For 7 crystals that contain selenium, we calculated volume per atom and density with PBE in VASP. The results are in the table. Mean atomic masses come from the formulas, not from the calculations.

```
crystal    structure  volume per atom (Å³)  density (g/cm³)  mean atomic mass (u)
WSe2           F-43m                 19.92            9.497                   114
SiSnSeS2      P4/nmm                 21.91            4.393                    58
Sc2As3Se3     I4/mmm                 22.03            5.197                    69
MgCd3Se4      I4/mmm                 23.06            6.098                    85
TiPdSe4         P2/m                 24.43            5.326                    78
ScInTeSe       P-6m2                 28.89            5.264                    92
In4PtSe         Cmmm                 29.43            6.896                   122
```

In density, SiSnSeS2 sits at the bottom with 4.393 g/cm³. WSe2 sits at the top with 9.497 g/cm³. Crystals with a higher density mostly have a higher mean atomic mass as well. WSe2 is an exception. Its density is higher than that of In4PtSe (9.497 g/cm³ against 6.896 g/cm³), but its mean atomic mass is lower (114 u against 122 u). In4PtSe has heavier atoms but is less dense than WSe2. The reason is that its atoms take up more room: 29.43 Å³ per atom against 19.92 Å³. Density is mean atomic mass over volume per atom.

With PBE, volumes tend to be slightly too large. The densities are then slightly too low.